Table: elastic constant C11, elastic constant C12, maximum zone-centre phonon frequency without LO shift and estimated Vickers hardness for crystals that contain antimony

The table below lists the elastic constant C11, elastic constant C12, maximum zone-centre phonon frequency without LO shift and estimated Vickers hardness of 6 crystals that contain antimony, all calculated with SevenNet-0 in SevenNet.

```
crystal,C11 (GPa),C12 (GPa),"max. phonon at Γ, no LO shift (cm⁻¹)",estimated Vickers hardness (GPa)
InSb (zinc blende),50.7,31.32,153.19,1.9
GaSb (zinc blende),58.6,32.53,181.53,2.4
Al6Sb5As (P3m1),78.2,38.26,306.37,2.9
Ga4SbAsP2 (P-42m),86.4,46.62,309.07,3.9
Al4SbAs2P (P3m1),102.9,48.21,411.08,4.0
Al4SbAsP2 (P-42m),103.1,58.94,374.40,4.7
```

Ranking the crystals by estimated Vickers hardness gives exactly the ranking by elastic constant C11, with no crystal out of place. The highest estimated Vickers hardness in the table belongs to Al4SbAsP2 (4.7 GPa), the lowest estimated Vickers hardness to InSb (1.9 GPa).